Band gaps of crystals that contain magnesium

Calculations with PBE in GPAW give the band gaps of the 11 crystals that contain magnesium listed in the table below. The geometry of each crystal comes from an earlier relaxation with PBEsol, which is a different method from the one used here. The mean atomic mass in the table is not a result of the calculations. It follows directly from the formula.

```
crystal,band gap (eV),mean atomic mass (u)
MgGeTe3 (Pm),0.23,95.95
MgSnSe2 (Pm),0.98,75.24
MgPbS2 (P3m1),0.58,73.91
Mg2HgSeS2 (Imm2),1.42,65.38
MgZn2SeS2 (P3m1),1.85,49.69
Mg10CdPb (P-62m),0.00,46.89
KMgAs (P6_3mc),0.36,46.11
MgGa2In2CdO8 (Pm),1.33,45.27
MgNiH2 (P4/mmm),0.00,21.25
MgScB4 (Pmmm),0.00,18.75
Mg3B2O6 (Pnnm),5.48,17.32
```

If one sorts the table by band gap, the mean atomic mass shows no clear pattern along the list.